For 11 point defects in crystals that contain nickel, the outward shift of the neighbours, maximum shift of a host atom and defect formation energy were calculated with PET-OMat-S using UPET 0.3.1, and the results are collected in the following table.

| crystal | crystal structure | defect | mean outward shift of neighbours (Å) | max. shift of a host atom (Å) | defect formation energy (eV) |
|---|---|---|---|---|---|
| CoNi3Si8 | Pmmm | Co-on-Ni antisite (site 1 of 2), cell of 24 atoms | -0.020 | 0.02 | -0.414 |
| Fe7Ni | Cmmm | Fe-on-Ni antisite, cell of 32 atoms | -0.011 | 0.01 | -0.130 |
| FeNi6Sb | P4/mmm | Sb-on-Fe antisite, cell of 32 atoms | 0.068 | 0.07 | -0.048 |
| Co4NiSi10 | C2/m | Ni-on-Co antisite (site 2 of 2), cell of 30 atoms | 0.023 | 0.03 | 0.094 |
| FeCo2Ni4Pt | P-4m2 | Co-on-Fe antisite, cell of 32 atoms | -0.009 | 0.02 | 0.195 |
| CoNiGe4 | R-3m | Co vacancy, cell of 23 atoms | -0.043 | 0.10 | 1.393 |
| Ni2SiGe | P2_1/m | Ni vacancy (site 1 of 2), cell of 31 atoms | -0.037 | 0.14 | 1.615 |
| NiW | P4/mmm | W vacancy, cell of 31 atoms | -0.031 | 0.06 | 1.838 |
| Al4CoNiRu2 | R-3m | Ni-on-Al antisite (14-fold site), cell of 32 atoms | -0.015 | 0.03 | 1.976 |
| La2MgNi2 | P4/mbm | La vacancy, cell of 29 atoms | 0.090 | 0.18 | 2.997 |
| NiRhAs | P4/nmm | As-on-Ni antisite, cell of 24 atoms | 0.044 | 0.22 | 3.253 |

Sorting the crystals by maximum shift of a host atom reveals a general tendency for the defect formation energy to be higher where the maximum shift of a host atom is larger. The trend does not hold for every pair. For the Co vacancy in CoNiGe4 the maximum shift of a host atom is 0.10 Å, larger than the 0.03 Å of the Ni-on-Al antisite in Al4CoNiRu2, but the defect formation energy of the Co vacancy in CoNiGe4 is 1.393 eV, which is lower than the 1.976 eV found for the Ni-on-Al antisite in Al4CoNiRu2. Separating the table into the 3 crystals that contain iron and the rest gives mean values of the defect formation energy of 0.006 eV and 1.594 eV respectively.

The energies listed are for neutral defects, where atoms are exchanged with the pure elements.